Volume per atom and Fermi velocity of crystals that contain barium

For 12 crystals that contain barium I computed the volume per atom and Fermi velocity with PBEsol in SIESTA 5.4.2, and the results are collected in the table below.

```json
[
  {"crystal": "BaSb2", "structure": "Cmmm", "volume per atom (Å³)": 35.700, "mean Fermi velocity (×10⁵ m/s)": 5.170},
  {"crystal": "BaSb2", "structure": "C2/m", "volume per atom (Å³)": 35.481, "mean Fermi velocity (×10⁵ m/s)": 6.295},
  {"crystal": "BaPbP", "structure": "P-6m2", "volume per atom (Å³)": 31.242, "mean Fermi velocity (×10⁵ m/s)": 6.074},
  {"crystal": "BaSi", "structure": "Cmcm", "volume per atom (Å³)": 30.330, "mean Fermi velocity (×10⁵ m/s)": 3.531},
  {"crystal": "BaLu2Zr", "structure": "P-6m2", "volume per atom (Å³)": 29.672, "mean Fermi velocity (×10⁵ m/s)": 2.551},
  {"crystal": "BaLu2Hf", "structure": "P-6m2", "volume per atom (Å³)": 29.080, "mean Fermi velocity (×10⁵ m/s)": 2.940},
  {"crystal": "BaZrPI", "structure": "R3m", "volume per atom (Å³)": 28.104, "mean Fermi velocity (×10⁵ m/s)": 2.108},
  {"crystal": "BaLu2Ti", "structure": "P-6m2", "volume per atom (Å³)": 27.820, "mean Fermi velocity (×10⁵ m/s)": 2.717},
  {"crystal": "BaAlGe", "structure": "P-6m2", "volume per atom (Å³)": 27.651, "mean Fermi velocity (×10⁵ m/s)": 4.637},
  {"crystal": "BaAu2", "structure": "P6/mmm", "volume per atom (Å³)": 27.373, "mean Fermi velocity (×10⁵ m/s)": 6.817},
  {"crystal": "BaLu2Ta", "structure": "P-6m2", "volume per atom (Å³)": 27.105, "mean Fermi velocity (×10⁵ m/s)": 2.740},
  {"crystal": "BaSi2", "structure": "P6/mmm", "volume per atom (Å³)": 24.510, "mean Fermi velocity (×10⁵ m/s)": 5.426}
]
```

There is no obvious connection between the volume per atom and the Fermi velocity across these crystals. The Fermi velocity is not monotonic through BaLu2Ti 2.717 ×10⁵ m/s, BaLu2Zr 2.551 ×10⁵ m/s, BaLu2Hf 2.940 ×10⁵ m/s, even though the crystals differ only by one element moving down its group.

Looking at the Fermi velocity, the extremes are BaAu2 at 6.817 ×10⁵ m/s and BaZrPI at 2.108 ×10⁵ m/s. BaAu2 and BaLu2Ta are close in volume per atom (27.373 Å³ compared with 27.105 Å³) while their Fermi velocity values, 6.817 ×10⁵ m/s and 2.740 ×10⁵ m/s, are well apart.